The longitudinal speed of sound, density of states near the Fermi level, elastic constant C44 and Poisson's ratio given below were computed for 7 crystals that contain silicon at the PBEsol level, with VASP used for all runs.

| crystal | structure | longitudinal speed of sound (km/s) | DOS within 0.2 eV of the Fermi level (states/eV per atom) | C44 (GPa) | Poisson's ratio |
|---|---|---|---|---|---|
| Zr2TiSi2 | P4/mbm | 7.10 | 0.99 | 128 | 0.226 |
| ZrPd2Si2 | I4/mmm | 5.79 | 0.54 | 66 | 0.346 |
| LuRu2Si2 | I4/mmm | 5.54 | 0.51 | 69 | 0.302 |
| ZrPdSi | P-62m | 6.06 | 0.44 | 114 | 0.296 |
| CoSiGe | half-Heusler | 5.87 | 0.42 | 61 | 0.349 |
| SiC | rock salt | 11.63 | 0.14 | 309 | 0.171 |
| MoSiGe | P4/nmm | 7.33 | 0.13 | 180 | 0.173 |

The highest longitudinal speed of sound in the table is found for SiC (11.63 km/s), and the lowest longitudinal speed of sound for LuRu2Si2 (5.54 km/s). A higher longitudinal speed of sound mostly goes together with a higher elastic constant C44 in this table. An exception is found for CoSiGe and LuRu2Si2: CoSiGe has the higher longitudinal speed of sound of the two (5.87 km/s against 5.54 km/s), yet its elastic constant C44 is lower (61 GPa against 69 GPa).